The table lists the minimum direct gaps of 10 crystals that contain fluorine, as calculated at the RPBE level with GPAW 26.7.0. The crystal structures had been relaxed beforehand with PBE. Unlike the other quantities, the mean atomic mass follows from the composition alone and was not obtained from the calculations.

```
crystal            mean atomic mass (u)  minimum direct gap (eV)
Li2ClF (P3m1)                     17.08                    5.567
RbAsF6 (R-3)                      34.30                    5.191
CsAsF6 (R-3)                      40.23                    5.158
BaCaCl2F2 (R-3m)                  47.72                    3.308
TlAsF6 (R-3)                      49.16                    4.613
CdF2 (fluorite)                   50.14                    3.623
Cs2RbYF6 (Fm-3m)                  55.42                    6.547
CsRbCd2F6 (Fm-3m)                 55.72                    3.359
CaZnI2F2 (R-3m)                   66.21                    3.209
CaHgI2F2 (R-3m)                   88.74                    2.583
```

The extremes of the minimum direct gap are given by Cs2RbYF6 with 6.547 eV at the upper end and by CaHgI2F2 with 2.583 eV at the lower end. A larger minimum direct gap is, in most cases, accompanied by a lower mean atomic mass.

Not every pair fits. For Cs2RbYF6 the minimum direct gap is 6.547 eV and the mean atomic mass is 55.42 u. For CsAsF6 they are 5.158 eV and 40.23 u. The mean atomic mass of Cs2RbYF6 is higher, although its minimum direct gap is larger. The mean minimum direct gap is 3.033 eV for the 3 crystals that contain calcium and 4.865 eV for those that do not. No conclusion on whether each of these crystals can be made is drawn from calculations of this kind. Some exist only on paper.